The table below lists the surface energy and work function of 6 films with (001) faces, calculated with PBEsol in GPAW.

\begin{tabular}{lrrrr}
\hline
crystal & crystal structure & film & surface energy (J/m²) & work function (eV) \\
\hline
Ta2VC3(001) & Immm & 4.6 Å & 3.9 & 4.26 \\
NiGe(001) & Pnma & 5.7 Å & 1.6 & 4.38 \\
Cd2Au3(001) & C2/m & 14.2 Å & 1.0 & 4.47 \\
NiCu6(001) & C2/m & 22.5 Å & 1.9 & 4.63 \\
Pd4Se(001) & P-42\_1c & 8.5 Å & 1.4 & 4.84 \\
NbS2(001) & I4\_1/amd & 7.2 Å & 0.6 & 5.06 \\
\hline
\end{tabular}

The surface energy ranges from 0.6 J/m² for NbS2(001) up to 3.9 J/m² for Ta2VC3(001). In general, where the work function is larger, the surface energy is lower, with some exceptions. NiCu6(001) does not fit this tendency. Its work function is larger than that of NiGe(001) (4.63 eV against 4.38 eV), yet its surface energy is higher (1.9 J/m² against 1.6 J/m²).